**Calculated density and volume per atom for crystals that contain lithium**

The density and volume per atom in the following table were computed in VASP with PBE, for 10 crystals that contain lithium. The mean atomic mass needs no calculation of this kind, since it follows from the formula of each crystal.

```
crystal   structure  mean atomic mass (u)  density (g/cm³)  volume per atom (Å³)
Li3C8        P6/mmm                  10.6             2.42                   7.3
LiF              Cc                  13.0             2.80                   7.7
LiTiH3       I4/mcm                  11.6             2.18                   8.8
Li2Sc        P6/mmm                  19.6             1.69                  19.3
Li4TmGe          P1                  44.9             3.79                  19.7
Li3ReBi        R-3c                  83.2             6.71                  20.6
LiRhSb2        R-3m                  88.3             6.90                  21.2
Li3ScPb2     P6/mmm                  80.0             6.10                  21.8
Li2Sc          Pccm                  19.6             1.44                  22.6
LiCl2        P6/mmm                  25.9             1.82                  23.7
```

- The density ranges from 1.44 g/cm³ for Li2Sc (Pccm) to 6.90 g/cm³ for LiRhSb2.
- Crystals with a higher density mostly have a higher mean atomic mass as well.
- Compare Li3C8 and Li2Sc (Pccm): the density is higher for Li3C8 (2.42 g/cm³, against 1.44 g/cm³), but the mean atomic mass is lower (10.6 u, against 19.6 u).
- With a volume per atom of 22.6 Å³ against 7.3 Å³ for Li3C8, the atoms of Li2Sc (Pccm) are spread over more space, and that is why Li2Sc (Pccm) has the lower density even though its atoms are heavier.